### Table: elastic constant C33 and elastic constant C11 for elemental crystals

Here we have 8 elemental crystals. For each one the table gives the elastic constant C33 and elastic constant C11. These are calculated values, from Tersoff runs in LAMMPS.

```
crystal,structure,C33 (GPa),C11 (GPa)
Ge,R-3,6,127
Ge,P4_32_12,32,88
Ge,P6_3/mmc,165,157
Si,R-3,175,156
Ge,I4/mmm,185,128
Si,I4/mmm,192,141
C,P6_3/mmc,1282,1220
C,R-3,1720,807
```

There is a trend here. As the elastic constant C33 goes up, the elastic constant C11 tends to go up too. Expect some exceptions. The trend does not hold for every pair. Compare Ge (I4/mmm) with Ge (P6_3/mmc). The elastic constant C33 of Ge (I4/mmm) is 185 GPa, that of Ge (P6_3/mmc) is 165 GPa. But the elastic constant C11 of Ge (I4/mmm) is lower, at 128 GPa against 157 GPa. For C (R-3) the elastic constant C33 is 1720 GPa. No crystal in the table goes above that. For Ge (R-3) it is 6 GPa, and none goes below.